Point defects in crystals that contain hafnium compared by change in volume per atom and distance to the site's neighbours

For 9 point defects in crystals that contain hafnium we give the change in volume per atom and distance to the site's neighbours. All values were computed with r2SCAN using VASP 6.6.1.

| crystal | crystal structure | defect | change in volume (%) | mean distance to neighbours (Å) |
|---|---|---|---|---|
| ZrHf4TiN6 | Cm | 25% Nb | -1.165 | 2.26 |
| Hf3Si3N8 | C2 | Ge-doped, cell of 28 atoms | 1.266 | 1.94 |
| HfTi2C3 | P-3m1 | Sc-doped, cell of 24 atoms | -0.090 | 2.29 |
| Zr5HfN6 | C2/m | 8.33% C | 0.739 | 2.28 |
| HfO2 | P2_1/c | Sc-doped, cell of 24 atoms | 0.344 | 2.18 |
| HfPt3 | P6_3/mmc | Nb-doped, cell of 32 atoms | -0.239 | 2.82 |
| Zr3HfCN3 | I4mm | 8.33% O | 0.107 | 2.37 |
| HfSi2N4 | Imma | 25% Sb | 13.470 | 2.12 |
| ZrHfTi2O8 | P2 | Ta-doped, cell of 24 atoms | 1.609 | 1.96 |

The extremes of distance to the site's neighbours are Nb-doped HfPt3 with 2.82 Å and Ge-doped Hf3Si3N8 with 1.94 Å. Where the distance to the site's neighbours is larger, the change in volume per atom is mostly smaller. Compare Zr3HfCN3 with 8.33% O with ZrHf4TiN6 with 25% Nb: the distance to the site's neighbours is 2.37 Å and 2.26 Å respectively, so Zr3HfCN3 with 8.33% O has the larger distance to the site's neighbours, yet its change in volume per atom is larger (0.107 % against -1.165 %).